For 11 crystals of space group R-3m, the maximum atomic spin moments were obtained from PBEsol calculations carried out with VASP 6.6.1, and the results are collected in the following table. Unlike the other columns, the mean atomic mass is determined by the formula alone and was not calculated.

```
crystal       mean atomic mass (u)  max. spin moment of an atom (μB)
Na2VMn3O8                       28                             2.697
Na2Ni3SbO8                      34                             0.722
NiO                             37                             1.264
LaCeH4                          47                             0.723
ErVC2                           61                             2.707
Cs4NiAs2Cl12                    61                             1.353
MnPtO2                          71                             1.966
ErZrC2                          71                             2.807
Co3Sn2                          83                             0.451
Co3Ir                           92                             1.709
Co3IrW2                        123                             0.645
```

Within this set, the mean atomic mass does not follow the maximum atomic spin moment in any recognizable way. The maximum atomic spin moment is largest for ErZrC2, with 2.807 μB, and smallest for Co3Sn2, with 0.451 μB. The 3 crystals that contain cobalt have a mean maximum atomic spin moment of 0.935 μB, compared with 1.780 μB for the others.